# Calculated Debye temperature, mean nearest-neighbour distance and Young's modulus of crystals of space group Cm

The following table gives the Debye temperature, mean nearest-neighbour distance and Young's modulus of 12 crystals of space group Cm, as calculated in UPET 0.3.1 with PET-MAD-S 1.6.

| crystal | elastic Debye temperature (K) | mean nearest-neighbour distance (Å) | Young's modulus (GPa) |
|---|---|---|---|
| Al2GaCd3Sb3Te3 | 206.52 | 2.71 | 52.70 |
| AlGa2In3Sb6 | 220.44 | 2.71 | 61.02 |
| Ga6Sb5As | 260.94 | 2.59 | 78.17 |
| Si8GeSn6C | 318.69 | 2.34 | 87.37 |
| Al4Cd2Se3S5 | 338.92 | 2.48 | 86.21 |
| Si3Ge2SnC2 | 484.91 | 2.09 | 162.63 |
| WMoAsP3 | 491.51 | 2.32 | 269.21 |
| Ta4NbMoC6 | 496.74 | 2.20 | 350.06 |
| Nb3W3C5 | 503.98 | 2.15 | 349.25 |
| HfTaW2N4 | 527.83 | 2.18 | 467.00 |
| Al2GaIn3N6 | 537.70 | 1.97 | 219.59 |
| Ti2TaNbSi8 | 556.11 | 2.49 | 235.76 |

The mean nearest-neighbour distance of Si8GeSn6C (2.34 Å) is close to that of WMoAsP3 (2.32 Å), but the Young's modulus is clearly different, at 87.37 GPa against 269.21 GPa. In most cases, a larger mean nearest-neighbour distance goes together with a lower Young's modulus. Comparing Ta4NbMoC6 with Al2GaIn3N6 shows an exception. The mean nearest-neighbour distance of Ta4NbMoC6 is larger (2.20 Å against 1.97 Å), while its Young's modulus is higher (350.06 GPa against 219.59 GPa). WMoAsP3 and Si3Ge2SnC2 likewise go against the tendency. With a mean nearest-neighbour distance of 2.32 Å, WMoAsP3 is above Si3Ge2SnC2 at 2.09 Å. Even so, the Young's modulus of WMoAsP3 is higher: 269.21 GPa against 162.63 GPa.